Calculations with LDA, performed in the unnamed plane-wave code, provide the defect formation energy and maximum gap near the Fermi level of the 11 point defects in crystals that contain oxygen tabulated below.

```
crystal    crystal structure                                                                   defect  defect formation energy (eV)  max. gap near the Fermi level (eV)
La2O3                   C2/m  La vacancy, −2.4% biaxial strain in the (10-10) plane, cell of 29 atoms                          3.61                                 3.6
Sr2HfSnO6               C2/m                                O vacancy (3-fold site), cell of 29 atoms                          5.17                                 3.0
AlGa2InO6                 R3                                             Al vacancy, cell of 39 atoms                         12.80                                 2.7
Y2O3                    R-3c                                         H interstitial, cell of 31 atoms                          2.10                                 2.3
La3YO6                    Cm                         Y-on-La antisite (site 2 of 3), cell of 30 atoms                         −0.33                                 3.8
MgSiO3                   R-3                                      Si-on-Mg antisite, cell of 40 atoms                          6.03                                 3.6
Na3ClO                 Pm-3m                                             Cl vacancy, cell of 39 atoms                          4.55                                 1.7
La3LuO6                   Cm                                        Lu interstitial, cell of 31 atoms                          3.78                                 2.7
CeO2                I4_1/amd                                         F interstitial, cell of 31 atoms                         −1.21                                 1.8
NaIO4                 I4_1/a                                             Na vacancy, cell of 23 atoms                          6.26                                 1.6
KCoO2                 P4/nmm                                              K vacancy, cell of 31 atoms                          3.04                                 0.3
```

Of all crystals listed, the Al vacancy in AlGa2InO6 shows the highest defect formation energy (12.80 eV). At the other end of the range stands the F interstitial in CeO2, with −1.21 eV. No clear relation between maximum gap near the Fermi level and defect formation energy can be seen in this table. Only neutral defects are treated, and the pure elements serve as the reservoir for exchanged atoms.